### Gap between filled and empty levels and defect formation energy across point defects in crystals that contain sulfur

For 13 point defects in crystals that contain sulfur we have calculated the gap between filled and empty levels and defect formation energy with PBEsol, and the runs were done in the unnamed plane-wave code. The results are tabulated below.

```
crystal     crystal structure                                                                  defect  gap between filled and empty levels (eV)  defect formation energy (eV)
MgCdSeS                  Pmm2                                     Mg-on-Cd antisite, cell of 32 atoms                                     1.685                         -1.42
Cd3SeS2                  P3m1                                       Ne interstitial, cell of 55 atoms                                     0.645                          0.93
Cd3Hg2S5                  R3m                        S-on-Hg antisite (site 2 of 2), cell of 30 atoms                                     0.510                          2.19
WSeS                        –                                S-on-W antisite, sheet, cell of 36 atoms                                     0.433                          5.29
ZrHf2Te2S4                  –                              Zr-on-Hf antisite, sheet, cell of 36 atoms                                     0.335                         -0.04
GaInS3                    R3c                                     Ga-on-In antisite, cell of 40 atoms                                     0.292                          0.08
ZnGa2S4                   I-4                              Ga vacancy (site 2 of 2), cell of 34 atoms                                     0.074                          5.47
CdSbS2Br                 C2/m                                            Br vacancy, cell of 29 atoms                                     0.000                          2.60
Ga2Ag2Te3S                 C2                                            Ag vacancy, cell of 31 atoms                                     0.000                          0.58
Cd4Se3S                    Cm                              Cd vacancy (site 1 of 4), cell of 31 atoms                                     0.000                          3.42
MgZnCd2S4                  Pm                                       Cu interstitial, cell of 33 atoms                                     0.000                          2.29
HfSn3SeS7                 R3m                                       Sn interstitial, cell of 25 atoms                                     0.000                         -0.63
PtS                  P4_2/mmc  Pt vacancy, −0.75% biaxial strain in the (001) plane, cell of 31 atoms                                     0.000                          1.11
```

Sorting by defect formation energy does not bring the gap between filled and empty levels into any recognisable order here. Neutral defects throughout. The energies assume atoms are exchanged with the pure elements.